We calculated the density and mean nearest-neighbour distance of 9 crystals that contain arsenic with optB88-vdW as implemented in VASP, and the table that follows reports the values obtained. Unlike the other columns, the mean atomic mass was not calculated but derived from the formula of each crystal.

<table>
<tr><th>crystal</th><th>structure</th><th>mean atomic mass (u)</th><th>density (g/cm³)</th><th>mean nearest-neighbour distance (Å)</th></tr>
<tr><td>Ga2In3As4P</td><td>Imm2</td><td>81.46</td><td>5.112</td><td>2.5629</td></tr>
<tr><td>ZrAsBr</td><td>P3m1</td><td>82.02</td><td>5.090</td><td>2.7064</td></tr>
<tr><td>AlB2AsP2</td><td>I-4m2</td><td>30.91</td><td>3.342</td><td>2.1016</td></tr>
<tr><td>Fe3As</td><td>Pm-3n</td><td>60.61</td><td>8.211</td><td>2.3738</td></tr>
<tr><td>InAs</td><td>wurtzite</td><td>94.87</td><td>5.340</td><td>2.6738</td></tr>
<tr><td>TaAs</td><td>I4_1md</td><td>127.94</td><td>11.975</td><td>2.6287</td></tr>
<tr><td>AlGa2AsP2</td><td>I-4m2</td><td>50.55</td><td>3.871</td><td>2.4039</td></tr>
<tr><td>AlAsPN</td><td>Pmm2</td><td>36.72</td><td>3.782</td><td>2.1046</td></tr>
<tr><td>ScGaAs2</td><td>R-3m</td><td>66.13</td><td>5.354</td><td>2.7261</td></tr>
</table>

The mean nearest-neighbour distance and the mean atomic mass broadly rise together: crystals whose mean nearest-neighbour distance is larger usually also have a higher mean atomic mass. One pair that departs from this trend is ScGaAs2 and TaAs. Although the mean nearest-neighbour distance of ScGaAs2 is larger (2.7261 Å compared with 2.6287 Å), its mean atomic mass of 66.13 u is lower than the 127.94 u found for TaAs.